Listed below are 11 point defects in crystals that contain platinum together with their maximum shift of a host atom and density of states near the Fermi level. Each value is the result of an r2SCAN calculation performed in VASP.

| crystal | crystal structure | defect | max. shift of a host atom (Å) | DOS within 0.4 eV of the Fermi level (states/eV per atom) |
|---|---|---|---|---|
| Al3Pt2 | P-3m1 | Pt-on-Al antisite (11-fold site), cell of 45 atoms | 0.24 | 0.23 |
| LiIn2Pt | Heusler | Li vacancy, cell of 31 atoms | 0.09 | 0.24 |
| ScTi2Pt9 | P4/mmm | H interstitial, cell of 25 atoms | 0.06 | 0.32 |
| Pt4SiGe | C2/m | Si vacancy, cell of 23 atoms | 0.05 | 0.32 |
| Cu5Pt | Cmmm | Cu vacancy (site 2 of 3), cell of 35 atoms | 0.05 | 0.33 |
| Ga2Pt | antifluorite | Pt interstitial, cell of 25 atoms | 0.09 | 0.36 |
| Al4Ni3Pt | P4/mmm | Al-on-Pt antisite, cell of 32 atoms | 0.06 | 0.37 |
| PtGe2 | Pnnm | Pt-on-Ge antisite, cell of 24 atoms | 0.25 | 0.39 |
| AlPt3 | I4/mcm | Pt-on-Al antisite, cell of 32 atoms | 0.19 | 0.70 |
| PtIr | R-3m | Pt-on-Ir antisite, cell of 32 atoms | 0.03 | 1.26 |
| PtRu | P4/mmm | O interstitial, cell of 33 atoms | 0.22 | 1.30 |

For the crystals listed, the maximum shift of a host atom gives no reliable indication of the density of states near the Fermi level. Of the crystals in the table, the O interstitial in PtRu has the highest density of states near the Fermi level at 1.30 states/eV per atom, and the Pt-on-Al antisite in Al3Pt2 the lowest at 0.23 states/eV per atom.